Table of minimum direct gaps for crystals of space group Cm

Using VASP with G0W0@PBE, we calculated the minimum direct gaps for 6 crystals of space group Cm. The table shows what came out. The crystal structures had been relaxed with LDA before these calculations. Note for the mean atomic mass: it comes from the formula alone, not from the calculations.

```
crystal,mean atomic mass (u),minimum direct gap (eV)
Ge2TeS,76.23,0.49
In3BN4,51.41,0.55
GaIn3N4,58.78,0.63
GaInS3,56.14,2.19
AlGa2InAs4,72.62,1.46
AlIn3As4,83.89,0.99
```

The largest minimum direct gap belongs to GaInS3 (2.19 eV). The smallest minimum direct gap belongs to Ge2TeS (0.49 eV). The minimum direct gap does not follow the mean atomic mass in any obvious direction for this set. Among the crystals that contain gallium, 3 in all, the mean minimum direct gap is 1.43 eV, while the remaining crystals average 0.68 eV.